We ran PBE+D3(BJ) calculations in the unnamed plane-wave code for 14 crystals of two elements, and the table shows the resulting elastic constant C33, minimum direct gap and elastic constant C11.

```
crystal            C33 (GPa)  minimum direct gap (eV)  C11 (GPa)
InTe (P6_3/mmc)         35.5                      0.3      50.64
InP (R-3m)             140.1                      0.6     101.19
InS (R3m)               35.3                      0.7      75.15
AlP (R-3m)             181.8                      0.7     143.36
InS (P6_3/mmc)          37.7                      0.8      73.15
GaSe (P6_3mc)           36.2                      0.8      92.70
GaSe (P6_3/mmc)         37.4                      0.9      92.43
NiO2 (R-3m)             33.7                      1.2     302.55
HfSe2 (CdI2 type)       45.6                      1.4     119.10
GaS (P6_3mc)            37.7                      1.6     111.49
GaS (P6_3/mmc)          38.8                      1.6     111.15
BiF5 (I4/m)            187.3                      2.3      14.46
BP (R-3m)              415.5                      2.5     413.62
CdCl2 (R-3m)            20.4                      3.7      53.69
```

- Of all entries, InTe has the smallest minimum direct gap and CdCl2 the largest, at 0.3 eV and 3.7 eV respectively.
- Knowing the elastic constant C33 of a crystal here tells you little about its minimum direct gap.
- If you split the table, the 4 crystals that contain indium come to a mean minimum direct gap of 0.6 eV, compared with 1.7 eV for the rest.